**Volume per atom and band gap of crystals that contain tellurium**

Calculations with r2SCAN, run in the unnamed plane-wave code, supplied the volume per atom and band gap of the 14 crystals that contain tellurium collected in the table below.

| crystal | structure | volume per atom (Å³) | band gap (eV) |
|---|---|---|---|
| Hf2Ge2TeO | P4mm | 18.23 | 0.0 |
| NbTeS | F-43m | 25.11 | 0.0 |
| GaCdBiTe | R3m | 33.58 | 0.0 |
| CdPtTeSe | P4/mmm | 22.25 | 0.0 |
| CdAg2PbTeS3 | Cm | 27.36 | 0.0 |
| PdTeSe | P2_13 | 22.57 | 0.0 |
| LuTe2 | P4/nmm | 28.22 | 0.0 |
| Cd3Hg3Te5S | Pmmm | 26.94 | 0.0 |
| SrLi2Ta2Te7 | I4/mmm | 29.12 | 0.0 |
| AlAgSiTe3Se | P1 | 29.61 | 1.7 |
| W3TeO12 | Pmm2 | 13.69 | 1.8 |
| MgZn3Te4 | P3m1 | 29.83 | 1.8 |
| Zn2BeTeSe2 | P3m1 | 22.68 | 1.9 |
| Mg3TeSe2 | P3m1 | 28.65 | 2.3 |

Knowing the band gap of a crystal here says little about its volume per atom, as the two do not follow each other in any clear way. W3TeO12 has the smallest volume per atom in the table (13.69 Å³), and GaCdBiTe the largest (33.58 Å³).